### Shear modulus and static permittivity of crystals of space group P4/mmm: calculated values

For each of 7 crystals of space group P4/mmm, the shear modulus and static permittivity were calculated with PBEsol using Quantum ESPRESSO and are given in the table below.

| crystal | shear modulus (GPa) | static relative permittivity |
|---|---|---|
| NaAgCl2 | 13 | 9.7 |
| K2BrCl | 9 | 9.5 |
| Rb4HCl3 | 8 | 8.9 |
| Cs2IBr | 5 | 8.2 |
| CsN3 | 5 | 7.0 |
| CsRbCl2 | 7 | 6.3 |
| K2IBr | 7 | 6.1 |

Crystals with a higher static permittivity mostly have a higher shear modulus as well. Compare Cs2IBr and CsRbCl2. The static permittivity is 8.2 for Cs2IBr and 6.3 for CsRbCl2, and the shear modulus is 5 GPa for Cs2IBr and 7 GPa for CsRbCl2. The crystal with the higher static permittivity thus has the lower shear modulus, against the tendency. Averaged over the 4 crystals that contain chlorine, the shear modulus is 9 GPa. Over the remaining crystals it is 6 GPa.